## Results for films with (100) faces: minimum direct gap and ionisation energy

Calculations with PBE in VASP yield the minimum direct gap and ionisation energy for 15 films with (100) faces. These values make up the table. The crystal structures had been relaxed beforehand with a different method, PBEsol.

| crystal | crystal structure | film | minimum direct gap (eV) | ionisation energy (eV) |
|---|---|---|---|---|
| SiGeO4(100) | Pmn2_1 | 4.2 Å | 0.34 | 7.2 |
| LaTaSi2O8(100) | I-4m2 | 3.4 Å | 1.79 | 6.7 |
| LiBeAs(100) | P4/nmm | 14.9 Å | 1.53 | 4.1 |
| Cs3I2Br(100) | Cmmm | 15.7 Å | 3.40 | 4.8 |
| SrCaO4(100) | I422 | 9.7 Å | 2.45 | 3.7 |
| Al2GaAs3(100) | I-4m2 | 10.1 Å | 1.25 | 5.2 |
| ZrO2(100) | P4_2/nmc | 3.6 Å | 3.66 | 6.1 |
| ZrHfSe4(100) | I-4m2 | 10.5 Å | 0.80 | 5.7 |
| Hf2N2O(100) | C2/m | 17.8 Å | 2.10 | 4.8 |
| Ga2O3(100) | C2/m | 17.9 Å | 2.26 | 7.0 |
| InHO2(100) | Pmn2_1 | 8.2 Å | 1.61 | 6.2 |
| Si3GeC2(100) | C2 | 14.9 Å | 0.24 | 5.1 |
| MgGeO3(100) | C2/m | 6.2 Å | 3.64 | 7.9 |
| SiGe4Sn(100) | Imm2 | 8.2 Å, H-capped | 0.76 | 4.5 |
| Si3Ge(100) | Fmm2 | 11.7 Å, H-capped | 0.95 | 4.5 |

In these data, the minimum direct gap and the ionisation energy appear unrelated. Averaged over the 8 crystals that contain oxygen, the ionisation energy is 6.2 eV. For the remaining crystals the mean is 4.8 eV.